Calculated values: elastic constant C12 and shear modulus of crystals that contain indium

Below are 15 crystals that contain indium with their elastic constant C12 and shear modulus. The values come from calculations with PET-MAD-S 1.6, run in UPET. Unlike the other values, the mean atomic mass follows directly from the formula.

| crystal | mean atomic mass (u) | C12 (GPa) | shear modulus (GPa) |
|---|---|---|---|
| InTe (rock salt) | 121.2 | 24 | 14.8 |
| InSb (zinc blende) | 118.3 | 35 | 21.4 |
| GaInTe2 (P4/mmm) | 109.9 | 35 | 21.6 |
| InPd2 (P6_3/mmc) | 109.2 | 134 | 31.4 |
| In4GeSb2Se (I-42m) | 106.8 | 37 | 19.0 |
| In5SbAs3P (R3m) | 95.2 | 38 | 24.2 |
| In3SbP2 (P3m1) | 88.0 | 38 | 25.6 |
| InTlN2 (P3m1) | 86.8 | 96 | 43.6 |
| Al2InBSb4 (P3m1) | 83.3 | 34 | 28.8 |
| NaIn2TlC2 (P-6m2) | 80.2 | 65 | 22.1 |
| Al4In2As5N (P3m1) | 60.5 | 48 | 37.2 |
| AlIn4N5 (R3m) | 55.6 | 103 | 60.3 |
| AlGa2In3AsN5 (P3m1) | 54.7 | 95 | 54.4 |
| Al5In3P8 (P3m1) | 45.4 | 54 | 39.5 |
| MgIn2O4 (spinel) | 45.4 | 120 | 62.5 |

Of these crystals, InPd2 has the highest elastic constant C12, at 134 GPa. InTe has the lowest elastic constant C12, at 24 GPa. The elastic constant C12 and the shear modulus tend to go together. A higher elastic constant C12 usually comes with a higher shear modulus. This does not hold for InPd2 and AlGa2In3AsN5. InPd2 has the higher elastic constant C12 of the two, 134 GPa against 95 GPa. Its shear modulus of 31.4 GPa is lower than the 54.4 GPa of AlGa2In3AsN5. Averaged over the 5 crystals that contain antimony, the elastic constant C12 is 36 GPa. For the others it is 77 GPa.